**Effective electron mass and ionisation energy across sheets that contain tin, as calculated**

GPAW calculations at the LDA level supplied the effective electron mass and ionisation energy of the 6 sheets that contain tin collected here. All geometries had first been relaxed with PBE+D3(BJ), a different method from the one used here.

| crystal | form | electron mass (mₑ) | ionisation energy (eV) |
|---|---|---|---|
| PtSnSe2S2 | 2 layers | 1.284 | 5.829 |
| HfSn2S6 | 2 layers | 1.164 | 6.693 |
| TiSn2S6 | single layer | 0.694 | 6.505 |
| GeSnS4 | 2 layers | 0.385 | 6.502 |
| Sn2SeS3 | 2 layers | 0.348 | 6.416 |
| SnS2 | 2 layers | 0.373 | 6.877 |

At the top stands PtSnSe2S2, whose effective electron mass of 1.284 mₑ is the largest in the table. At the other end lies Sn2SeS3, at 0.348 mₑ. There is no obvious trend linking effective electron mass to ionisation energy among these crystals.